We calculated the distance to the site's neighbours and change in volume per atom of 10 selenium-doped crystals that contain phosphorus with SevenNet-l3i5, using SevenNet, and collect the values below.

```json
[
  {"crystal": "CsMn2P2", "crystal structure": "I4/mmm", "defect": "Se-doped, cell of 25 atoms", "mean distance to neighbours (Å)": 2.3996, "change in volume (%)": 0.3},
  {"crystal": "AlP", "crystal structure": "Imm2", "defect": "Se-doped, −1% biaxial strain in the (110) plane, cell of 32 atoms", "mean distance to neighbours (Å)": 2.5309, "change in volume (%)": 0.8},
  {"crystal": "GaAlP2", "crystal structure": "R3m", "defect": "Se-doped, +4.5% biaxial strain in the (0001) plane, cell of 28 atoms", "mean distance to neighbours (Å)": 2.5917, "change in volume (%)": 0.4},
  {"crystal": "BaPtP", "crystal structure": "P2_13", "defect": "Se-doped, cell of 24 atoms", "mean distance to neighbours (Å)": 2.8330, "change in volume (%)": 2.5},
  {"crystal": "Ga4As3P", "crystal structure": "Amm2", "defect": "Se-doped, −1.5% biaxial strain in the (001) plane, cell of 32 atoms", "mean distance to neighbours (Å)": 2.5436, "change in volume (%)": 0.3},
  {"crystal": "NaLi2PS4", "crystal structure": "I-4", "defect": "Se-doped, cell of 32 atoms", "mean distance to neighbours (Å)": 2.2295, "change in volume (%)": 1.0},
  {"crystal": "Cu2PS4", "crystal structure": "I-42m", "defect": "Se-doped, cell of 56 atoms", "mean distance to neighbours (Å)": 2.2719, "change in volume (%)": 0.5},
  {"crystal": "Ga3In3As2P4", "crystal structure": "P3m1", "defect": "Se-doped, cell of 36 atoms", "mean distance to neighbours (Å)": 2.7184, "change in volume (%)": 0.3},
  {"crystal": "Ga4SbP3", "crystal structure": "P-43m", "defect": "Se-doped, cell of 32 atoms", "mean distance to neighbours (Å)": 2.6156, "change in volume (%)": 1.6},
  {"crystal": "BaMn2P2", "crystal structure": "I4/mmm", "defect": "Se-doped, cell of 25 atoms", "mean distance to neighbours (Å)": 2.3986, "change in volume (%)": 0.6}
]
```

In these data, the change in volume per atom does not follow the distance to the site's neighbours in any clear way. Se-doped GaAlP2 and Se-doped Ga4SbP3 have nearly the same distance to the site's neighbours, 2.5917 Å and 2.6156 Å, but clearly different changes in volume per atom, 0.4 % and 1.6 %. Se-doped BaPtP reaches the largest distance to the site's neighbours in the table (2.8330 Å), while Se-doped NaLi2PS4 has the smallest (2.2295 Å).